What follows is a table of maximum gap near the Fermi level and maximum atomic spin moment for 13 point defects in crystals that contain oxygen, computed with LDA in Quantum ESPRESSO 7.5. The crystal structures had been relaxed with PBEsol before these calculations.

| crystal | crystal structure | defect | max. gap near the Fermi level (eV) | max. spin moment of an atom (μB) |
|---|---|---|---|---|
| MgAl2O4 | R3m | Hg-doped, cell of 28 atoms | 2.58 | 0.22 |
| MgZnO2 | I-42d | Mg vacancy, +0.75% biaxial strain in the (001) plane, cell of 31 atoms | 1.76 | 0.35 |
| ZrTiSi2O8 | Pm | 6.25% N | 2.79 | 0.49 |
| AlInO3 | R32 | Pb-doped, cell of 40 atoms | 1.23 | 0.13 |
| Al2O3 | C2/m | Ge-doped, cell of 60 atoms | 3.04 | 0.16 |
| Al3GaO6 | R3 | Ga vacancy, cell of 39 atoms | 4.59 | 0.38 |
| ZrO2 | P4_2/nmc | Nb-doped, cell of 24 atoms | 3.53 | 0.41 |
| Zr2HfSiO8 | I-4 | Zr vacancy (4-fold site), cell of 23 atoms | 3.74 | 0.57 |
| ScAl2GaO6 | R3 | Ga vacancy, cell of 39 atoms | 4.38 | 0.33 |
| TaVO5 | P4/nmm | V vacancy, cell of 27 atoms | 1.13 | 0.96 |
| Al3InO6 | R3 | Pb-doped, cell of 40 atoms | 1.86 | 0.14 |
| LaScTa2O8 | Cm | P-doped, cell of 24 atoms | 1.49 | 0.33 |
| SiO2 | C2 | As-doped, cell of 36 atoms | 2.53 | 0.30 |

Of all entries, the V vacancy in TaVO5 shows the largest maximum atomic spin moment, 0.96 μB, and Pb-doped AlInO3 the smallest, 0.13 μB. No clear trend links maximum atomic spin moment to maximum gap near the Fermi level in this set. Splitting the table, the 6 crystals that contain aluminium average 0.23 μB in maximum atomic spin moment, and the others 0.49 μB.